The table lists 11 crystals that contain tin. For each one it gives the effective hole mass and refractive index. All values were calculated with PBEsol in the unnamed plane-wave code. Some of these crystals are known only on paper. These calculations do not tell us which ones can be made.

| crystal | structure | hole mass (mₑ) | long-wavelength refractive index |
|---|---|---|---|
| SiSnC2 | P3m1 | 0.51 | 2.888 |
| HfSnS4 | I-4 | 1.00 | 2.415 |
| HfSn3O8 | P-42m | 1.34 | 2.308 |
| Li4Cd2GeSnS8 | Pm | 0.75 | 2.263 |
| Hf2SiSnO8 | Immm | 1.62 | 2.132 |
| Sr3ZrSn2O9 | Pmm2 | 1.68 | 2.097 |
| Sr2HfSnO6 | Fm-3m | 1.17 | 2.066 |
| SiGe2SnO8 | Immm | 1.33 | 2.066 |
| SnSiO4 | Cmmm | 1.35 | 2.033 |
| Sc2SiSnO7 | Cm | 2.12 | 1.944 |
| SnSiO4 | P2 | 5.33 | 1.805 |

SiSnC2 has the highest refractive index in the table, with 2.888. SnSiO4 (P2) has the lowest refractive index, with 1.805. Crystals with a larger effective hole mass tend to have a lower refractive index. Compare Hf2SiSnO8 (effective hole mass 1.62 mₑ, refractive index 2.132) with Sr2HfSnO6 (effective hole mass 1.17 mₑ, refractive index 2.066). Hf2SiSnO8 has the larger effective hole mass, yet the higher refractive index. Likewise, Sr3ZrSn2O9 does not follow the trend when set against SnSiO4 (Cmmm). Its effective hole mass is larger (1.68 mₑ versus 1.35 mₑ). But its refractive index is higher (2.097 versus 2.033). Of the crystals listed, 8 contain oxygen. Their refractive index averages 2.056, against 2.522 for the others.